## Table of lattice parameter a, degree of spin polarisation near the Fermi level and density: crystals of space group C2/m

Below are 16 crystals of space group C2/m. Their lattice parameter a, degree of spin polarisation near the Fermi level and density come from PBE calculations run in SIESTA.

```
crystal,a (Å),degree of spin polarisation (%),density (g/cm³)
Sr2ZrRuO6,9.9148,98.35,5.766
Ca2VPtO6,9.9992,96.24,6.174
FeNi3,8.2762,72.99,8.708
FeCo3,8.3158,66.94,8.668
FePd3,9.1197,66.20,10.568
Fe4Co2NiPt,8.9385,64.07,10.213
Co2NiPdPt2,8.3016,62.73,13.890
CoNi2Rh,8.4988,57.83,9.736
Fe4NiPd2Pt,9.2192,56.90,10.748
CoPd2Rh,9.0389,47.23,10.995
Fe3CoPt4,9.2863,42.50,14.986
Al3Co2Cu,11.0991,31.52,5.724
CoPt2Rh,9.0473,26.58,15.970
CoRhIr2,8.8386,13.65,16.628
Co2IrRu,8.5287,10.11,13.446
Fe4NiPtIr2,9.0843,9.26,13.695
```

The highest degree of spin polarisation near the Fermi level in the set belongs to Sr2ZrRuO6 at 98.35 %, the lowest to Fe4NiPtIr2 at 9.26 %. Sorting by density roughly sorts by degree of spin polarisation near the Fermi level as well, but in the opposite direction. Compare FePd3 and Al3Co2Cu: the density is 10.568 g/cm³ for FePd3 and 5.724 g/cm³ for Al3Co2Cu, while the degree of spin polarisation near the Fermi level is 66.20 % and 31.52 %. So here the higher density goes with the higher degree of spin polarisation near the Fermi level. Split by whether they contain iridium, the crystals give mean degrees of spin polarisation near the Fermi level of 11.01 % (the 3 that do) and 60.78 % (the rest).